## Crystals of space group P-3m1 and their Young's modulus and elastic constant C12

We used SevenNet with SevenNet-l3i5+D3(BJ) to calculate the Young's modulus and elastic constant C12 of 10 crystals of space group P-3m1. The table shows the values. Calculations of this kind do not establish that all these crystals can be made. Some of them exist only on paper.

\begin{tabular}{lrr}
\hline
crystal & Young's modulus (GPa) & C12 (GPa) \\
\hline
CaMg2Sb2 & 53 & 36.2 \\
CaMg2As2 & 82 & 40.6 \\
Mg2GeO4 & 164 & 71.0 \\
LaScF6 & 87 & 78.2 \\
ScGaCu2O4 & 127 & 87.0 \\
CeCuGeH & 114 & 87.3 \\
GdY2N3 & 260 & 91.3 \\
AlInCu2O4 & 132 & 91.9 \\
ScAl2GaO6 & 250 & 183.0 \\
AlGa2InO6 & 184 & 193.2 \\
\hline
\end{tabular}

The elastic constant C12 ranges from 36.2 GPa for CaMg2Sb2 to 193.2 GPa for AlGa2InO6. In general, a higher elastic constant C12 goes with a higher Young's modulus, with some exceptions.

CeCuGeH and Mg2GeO4 go against this tendency. The elastic constant C12 of CeCuGeH is higher (87.3 GPa against 71.0 GPa), yet its Young's modulus is lower (114 GPa against 164 GPa). The mean elastic constant C12 is 156.0 GPa over the 3 crystals that contain aluminium and 70.2 GPa over the remaining ones. With almost equal elastic constants C12 (91.3 GPa and 91.9 GPa), GdY2N3 and AlInCu2O4 still differ in Young's modulus: 260 GPa against 132 GPa.